# Computed elastic constant C33 and bulk modulus of crystals that contain molybdenum

The values of elastic constant C33 and bulk modulus shown here for 14 crystals that contain molybdenum come from PET-OMAD-S calculations carried out in UPET 0.3.1. Unlike the other columns, the mean atomic mass comes straight from the formula rather than from the calculations.

```json
[
  {"crystal": "TiMo3CN3 (P3m1)", "C33 (GPa)": 676.1, "bulk modulus (GPa)": 318.23, "mean atomic mass (u)": 49},
  {"crystal": "TiMo3N4 (P-6m2)", "C33 (GPa)": 669.5, "bulk modulus (GPa)": 316.99, "mean atomic mass (u)": 49},
  {"crystal": "MoN (WC type)", "C33 (GPa)": 567.8, "bulk modulus (GPa)": 327.44, "mean atomic mass (u)": 55},
  {"crystal": "Ti2MoN3 (I4/mmm)", "C33 (GPa)": 544.6, "bulk modulus (GPa)": 273.62, "mean atomic mass (u)": 39},
  {"crystal": "Ti2MoCN2 (I4/mmm)", "C33 (GPa)": 501.3, "bulk modulus (GPa)": 262.31, "mean atomic mass (u)": 39},
  {"crystal": "Hf4Mo2CN5 (P-3m1)", "C33 (GPa)": 454.7, "bulk modulus (GPa)": 271.62, "mean atomic mass (u)": 82},
  {"crystal": "TaWMoP3 (P3m1)", "C33 (GPa)": 433.5, "bulk modulus (GPa)": 218.31, "mean atomic mass (u)": 92},
  {"crystal": "Ti2Mo2CN3 (R3m)", "C33 (GPa)": 414.3, "bulk modulus (GPa)": 283.92, "mean atomic mass (u)": 43},
  {"crystal": "TiRu6Mo (P4/mmm)", "C33 (GPa)": 371.7, "bulk modulus (GPa)": 272.19, "mean atomic mass (u)": 94},
  {"crystal": "HfMoC (P3m1)", "C33 (GPa)": 371.0, "bulk modulus (GPa)": 204.07, "mean atomic mass (u)": 95},
  {"crystal": "MoSb (WC type)", "C33 (GPa)": 276.5, "bulk modulus (GPa)": 149.11, "mean atomic mass (u)": 109},
  {"crystal": "Nb2Mo (CdI2 type)", "C33 (GPa)": 209.2, "bulk modulus (GPa)": 179.14, "mean atomic mass (u)": 94},
  {"crystal": "Na2HfMoO6 (R3)", "C33 (GPa)": 195.4, "bulk modulus (GPa)": 123.19, "mean atomic mass (u)": 42},
  {"crystal": "CaMoS4 (I4_1/a)", "C33 (GPa)": 51.8, "bulk modulus (GPa)": 42.03, "mean atomic mass (u)": 44}
]
```

- On the whole, crystals with a higher elastic constant C33 also have a higher bulk modulus, though the trend is not strict.
- One exception is Ti2MoCN2 against Ti2Mo2CN3: Ti2MoCN2 has the higher elastic constant C33 (501.3 GPa against 414.3 GPa), yet its bulk modulus is lower, at 262.31 GPa compared with 283.92 GPa.
- Another counter-example: although TaWMoP3 has a higher elastic constant C33 than TiRu6Mo (433.5 GPa and 371.7 GPa respectively), its bulk modulus is lower, at 218.31 GPa compared with 272.19 GPa.